**Densities of states near the Fermi level of crystals of two elements**

The table below lists the densities of states near the Fermi level of 6 crystals of two elements, calculated with PBEsol in VASP. The crystal structures were relaxed beforehand with another method, PBE+D3(BJ). The formula alone determines the mean atomic mass, so that column is not a result of the calculations.

| crystal | DOS within 0.2 eV of the Fermi level (states/eV per atom) | mean atomic mass (u) |
|---|---|---|
| MoN (I4/mmm) | 0.453 | 55.0 |
| NbS2 (P6_3mc) | 0.556 | 52.3 |
| ZrTe2 (CdI2 type) | 0.344 | 115.5 |
| TiSe2 (CdI2 type) | 0.326 | 68.6 |
| TaS2 (R3m) | 0.544 | 81.7 |
| VSe2 (CdI2 type) | 0.712 | 69.6 |

In this table, density of states near the Fermi level and mean atomic mass show no clear relation. Among these crystals, TiSe2 has the lowest density of states near the Fermi level (0.326 states/eV per atom) and VSe2 the highest (0.712 states/eV per atom).